Below are 8 films with (001) faces with their density of states near the Fermi level and work function, all computed with PBE using Quantum ESPRESSO 7.5. Before the property calculations, each structure was relaxed with PBEsol.

```
crystal       crystal structure    film  DOS within 0.2 eV of the Fermi level (states/eV per atom)  work function (eV)
IrO2(001)                rutile   7.9 Å                                                        0.9               4.956
KVSe2(001)                 C2/c  10.4 Å                                                        0.8               3.835
MoB(001)                   Cmcm   4.6 Å                                                        0.8               4.260
ScS(001)              rock salt   7.7 Å                                                        0.5               2.840
Cu(001)                     fcc   3.6 Å                                                        0.3               4.729
MoSi2(001)               I4/mmm  11.7 Å                                                        0.3               4.448
MgNb2O5(001)               Cmcm  14.7 Å                                                        0.3               4.271
Al2Cu(001)                 Immm   8.3 Å                                                        0.3               4.131
```

No crystal in the table exceeds IrO2(001) in work function (4.956 eV), and none falls below ScS(001) (2.840 eV). No consistent trend links work function and density of states near the Fermi level in these data. For MoB(001), the work function is 4.260 eV and the density of states near the Fermi level is 0.8 states/eV per atom. For MgNb2O5(001), they are 4.271 eV and 0.3 states/eV per atom. The work functions nearly agree, while the densities of states near the Fermi level do not.